Crystals of space group R3 with their calculated Poisson's ratio and elastic constant C11

Below are 12 crystals of space group R3 with their Poisson's ratio and elastic constant C11. The values come from SevenNet-l3i5 calculations run in SevenNet. The mean atomic mass is not a calculated result. It follows from the chemical formula.

```
crystal    mean atomic mass (u)  Poisson's ratio  C11 (GPa)
ScRuBi2O6                 66.00            0.349     198.50
PbSb2O6                   60.75            0.285      78.64
LiTa2AgO6                 57.27            0.278     183.44
NaLiBi2O6                 54.39            0.326     145.11
SnSb2O6                   50.91            0.329      64.81
GeSb2O6                   45.79            0.298      93.80
ZnCdGe2O6                 41.90            0.333     267.90
CaSc2HfO6                 40.45            0.303     270.51
Li2TaNbO6                 38.37            0.284     186.28
ZrTiCo2O6                 35.30            0.368     249.33
LuAl3O6                   35.19            0.275     362.24
Sc2AlInO6                 32.77            0.298     306.50
```

The Poisson's ratio ranges from 0.275 for LuAl3O6 to 0.368 for ZrTiCo2O6. No clear trend links the Poisson's ratios to the mean atomic masses in these data. Compare ZrTiCo2O6 and LuAl3O6. Their mean atomic masses nearly match at 35.30 u and 35.19 u, while their Poisson's ratios are 0.368 and 0.275. One element is exchanged down its group, and the Poisson's ratio goes up at some steps and not at others: GeSb2O6 0.298, SnSb2O6 0.329, PbSb2O6 0.285.